# Films that contain arsenic: surface energy and mean nearest-neighbour distance

The table lists the surface energy and mean nearest-neighbour distance of 19 films that contain arsenic, calculated with PET-MAD-S 1.6 in UPET.

| crystal | crystal structure | film | surface energy (J/m²) | mean nearest-neighbour distance (Å) |
|---|---|---|---|---|
| AlGaAsN(11-20) | P3m1 | 7.2 Å | 0.172 | 1.994 |
| BeGeAs2(11-20) | R3m | 5.7 Å | 0.879 | 2.270 |
| Al3AsP2(11-20) | P3m1 | 3.9 Å | 0.740 | 2.310 |
| RuAs2(100) | Pnnm | 8.1 Å | 2.103 | 2.406 |
| AlGa4As5(100) | Imm2 | 8.1 Å | 0.713 | 2.435 |
| PdAs2(001) | Pa-3 | 12.2 Å | 0.907 | 2.438 |
| Ga2InSbAs2(100) | Imm2 | 4.2 Å | 0.450 | 2.484 |
| Ga3SbAs2(100) | I-4m2 | 6.2 Å | 0.656 | 2.484 |
| Ga2SbAs(11-20) | R3m | 6.4 Å | 0.604 | 2.492 |
| GeAs(100) | I4mm | 13.1 Å | 0.563 | 2.495 |
| In2AsP(11-20) | R3m | 4.2 Å | 0.533 | 2.525 |
| ZnSnSbAs(11-20) | R3m | 4.3 Å | 0.479 | 2.530 |
| Ga2In2SbAs3(11-20) | R3m | 10.6 Å | 0.550 | 2.534 |
| In3As2P(100) | Imm2 | 8.5 Å | 0.606 | 2.564 |
| BaAgRhAs2(100) | I-4m2 | 4.4 Å | 0.581 | 2.588 |
| BaRh2As2(101) | I4/mmm | 11.5 Å | 0.912 | 2.596 |
| NbAs2(100) | C2/m | 16.3 Å | 1.502 | 2.616 |
| BaCdAsF(100) | P4/nmm | 10.9 Å | 0.692 | 2.632 |
| In2SbAs(11-20) | R3m | 4.4 Å | 0.423 | 2.651 |

The highest surface energy belongs to RuAs2(100) (2.103 J/m²) and the lowest to AlGaAsN(11-20) (0.172 J/m²). The mean nearest-neighbour distance and the surface energy appear unrelated for these crystals.